Calculated elastic constant C33, Debye temperature and longitudinal speed of sound for crystals that contain gallium

The data cover 13 crystals that contain gallium. For each one the table gives the elastic constant C33, Debye temperature and longitudinal speed of sound. We calculated them with LDA, using VASP.

```
crystal    structure  C33 (GPa)  elastic Debye temperature (K)  longitudinal speed of sound (km/s)
YSc2GaN4      P4/mmm     404.17                            723                                8.32
GaBP2            R3m     294.06                            618                                7.70
ScGa2N3         P3m1     347.95                            507                                7.10
GaInO3           R3c     252.94                            510                                6.48
GaInN2         P-4m2     235.03                            477                                6.34
BaGaO2F       P4/mmm     228.07                            512                                6.25
Al2GaSbP2       P3m1     151.66                            372                                5.73
LuGaO3           R3c     184.74                            428                                5.46
AlGaAu2O4       R-3m     529.42                            393                                5.37
Ga3As2P        I-4m2     124.59                            369                                5.33
Ga3As2N         P3m1     193.69                            341                                5.06
AlGaSbAs        P3m1     135.33                            306                                4.82
Ga3SbAs2        P3m1     135.99                            299                                4.58
```

The table shows a trend. Where the Debye temperature is higher, the longitudinal speed of sound is mostly higher. One exception is BaGaO2F. It has a higher Debye temperature than ScGa2N3 (512 K against 507 K), but its longitudinal speed of sound is lower (6.25 km/s against 7.10 km/s).

For the 4 crystals that contain arsenic, the longitudinal speed of sound averages 4.95 km/s. For the remaining crystals it averages 6.53 km/s. The highest longitudinal speed of sound belongs to YSc2GaN4 (8.32 km/s). The lowest longitudinal speed of sound belongs to Ga3SbAs2 (4.58 km/s).

Not all of these crystals may be possible to make. Calculations of this kind do not show this. Some exist only on paper.